Table: maximum atomic spin moment and mean nearest-neighbour distance for films with (001) faces that contain iron

For 18 films with (001) faces that contain iron, the maximum atomic spin moment and mean nearest-neighbour distance were computed with PBE in VASP 6.6.1. The table shows them.

```json
[
  {"crystal": "FeB(001)", "crystal structure": "–", "film": "7 Å, B at the surface", "max. spin moment of an atom (μB)": 1.757, "mean nearest-neighbour distance (Å)": 1.940},
  {"crystal": "FeCo2Se4(001)", "crystal structure": "C2/m", "film": "5.4 Å", "max. spin moment of an atom (μB)": 1.998, "mean nearest-neighbour distance (Å)": 2.258},
  {"crystal": "Nb5Fe2(001)", "crystal structure": "–", "film": "12 Å, Fe at the surface", "max. spin moment of an atom (μB)": 2.200, "mean nearest-neighbour distance (Å)": 2.710},
  {"crystal": "MnFe2(001)", "crystal structure": "Fmmm", "film": "6.0 Å", "max. spin moment of an atom (μB)": 2.250, "mean nearest-neighbour distance (Å)": 2.407},
  {"crystal": "FeReMo(001)", "crystal structure": "–", "film": "13 Å, Re at the surface", "max. spin moment of an atom (μB)": 2.274, "mean nearest-neighbour distance (Å)": 2.564},
  {"crystal": "In3Fe2(001)", "crystal structure": "–", "film": "12 Å, Fe at the surface", "max. spin moment of an atom (μB)": 2.360, "mean nearest-neighbour distance (Å)": 2.577},
  {"crystal": "FeCoMo(001)", "crystal structure": "–", "film": "12 Å, Mo at the surface", "max. spin moment of an atom (μB)": 2.502, "mean nearest-neighbour distance (Å)": 2.451},
  {"crystal": "Fe3Co2(001)", "crystal structure": "–", "film": "9 Å, Co at the surface", "max. spin moment of an atom (μB)": 2.522, "mean nearest-neighbour distance (Å)": 2.460},
  {"crystal": "Ti2Fe3(001)", "crystal structure": "–", "film": "7 Å, Ti at the surface", "max. spin moment of an atom (μB)": 2.748, "mean nearest-neighbour distance (Å)": 2.454},
  {"crystal": "Fe2Ru(001)", "crystal structure": "Fmmm", "film": "6.2 Å", "max. spin moment of an atom (μB)": 2.799, "mean nearest-neighbour distance (Å)": 2.540},
  {"crystal": "Fe4Co(001)", "crystal structure": "I4/mmm", "film": "7.1 Å", "max. spin moment of an atom (μB)": 2.907, "mean nearest-neighbour distance (Å)": 2.448},
  {"crystal": "Fe(001)", "crystal structure": "bcc", "film": "12.7 Å", "max. spin moment of an atom (μB)": 2.953, "mean nearest-neighbour distance (Å)": 2.443},
  {"crystal": "Fe2Ag3(001)", "crystal structure": "–", "film": "10 Å, Fe at the surface", "max. spin moment of an atom (μB)": 3.070, "mean nearest-neighbour distance (Å)": 2.775},
  {"crystal": "Fe2NiPt3(001)", "crystal structure": "P2/m", "film": "19.8 Å", "max. spin moment of an atom (μB)": 3.123, "mean nearest-neighbour distance (Å)": 2.652},
  {"crystal": "Fe2NiO3(001)", "crystal structure": "–", "film": "13 Å, Fe at the surface", "max. spin moment of an atom (μB)": 3.673, "mean nearest-neighbour distance (Å)": 2.084},
  {"crystal": "Mn2Fe2Ni(001)", "crystal structure": "–", "film": "7 Å, Mn at the surface", "max. spin moment of an atom (μB)": 3.688, "mean nearest-neighbour distance (Å)": 2.512},
  {"crystal": "FeCoNiO3(001)", "crystal structure": "–", "film": "13 Å, Co at the surface", "max. spin moment of an atom (μB)": 3.747, "mean nearest-neighbour distance (Å)": 2.079},
  {"crystal": "FeNiCuO3(001)", "crystal structure": "–", "film": "13 Å, Cu at the surface", "max. spin moment of an atom (μB)": 3.779, "mean nearest-neighbour distance (Å)": 2.057}
]
```

Of the crystals in the table, FeNiCuO3(001) has the largest maximum atomic spin moment, 3.779 μB, and FeB(001) the smallest maximum atomic spin moment, 1.757 μB. Sorting by maximum atomic spin moment does not sort the mean nearest-neighbour distance in any recognizable way. Averaged over the 3 crystals that contain oxygen, the maximum atomic spin moment is 3.733 μB, against 2.610 μB for the rest. For Fe2NiO3(001) and Mn2Fe2Ni(001), the maximum atomic spin moment hardly differs (3.673 μB, 3.688 μB), while the mean nearest-neighbour distance does (2.084 Å, 2.512 Å).